## Computed mean nearest-neighbour distance and Fermi velocity of crystals that contain niobium

Calculations with r2SCAN+D3(BJ) in the unnamed code provided the mean nearest-neighbour distance and Fermi velocity of the 7 crystals that contain niobium collected in the following table.

| crystal | structure | mean nearest-neighbour distance (Å) | mean Fermi velocity (×10⁵ m/s) |
|---|---|---|---|
| NbP2 | P6/mmm | 2.517 | 6.884 |
| NbSeS | R3m | 2.513 | 2.236 |
| TaNbC2 | P4/mmm | 2.222 | 9.060 |
| TaNbC2 | R-3m | 2.222 | 7.756 |
| NbN | NiAs type | 2.202 | 4.659 |
| NbO2 | R3m | 2.069 | 2.340 |
| NbC2 | P6/mmm | 2.019 | 8.493 |

Of all the entries, TaNbC2 (P4/mmm) shows the highest Fermi velocity (9.060 ×10⁵ m/s), while NbSeS shows the lowest Fermi velocity (2.236 ×10⁵ m/s). The values given here reveal no systematic dependence of the Fermi velocity on the mean nearest-neighbour distance. Taken as a group, the 3 crystals that contain carbon reach a mean Fermi velocity of 8.436 ×10⁵ m/s. The mean for the rest of the table is 4.030 ×10⁵ m/s.